# Computed band gap, formation energy and mean nearest-neighbour distance across crystals of space group P2_1/m that contain sulfur

The table below lists the band gap, formation energy and mean nearest-neighbour distance of 9 crystals of space group P2_1/m that contain sulfur, calculated with LDA in SIESTA.

| crystal | band gap (eV) | formation energy (eV/atom) | mean nearest-neighbour distance (Å) |
|---|---|---|---|
| PbSO3 | 3.4 | −1.694 | 1.76 |
| In2SeS | 0.2 | −0.611 | 2.60 |
| BaSO3 | 4.1 | −2.680 | 1.78 |
| MoSnS4 | 0.0 | −0.677 | 2.47 |
| GeSeS | 0.0 | −0.324 | 2.46 |
| ZrTe2S | 0.0 | −0.989 | 2.71 |
| HfS3 | 0.8 | −1.513 | 2.33 |
| WSnS4 | 0.0 | −0.634 | 2.47 |
| PtSeS | 0.0 | −0.463 | 2.42 |

Crystals with a larger band gap mostly have a smaller mean nearest-neighbour distance, though not in every case. Against the tendency, In2SeS shows a larger band gap than GeSeS (0.2 eV vs. 0.0 eV), while its mean nearest-neighbour distance is larger (2.60 Å vs. 2.46 Å).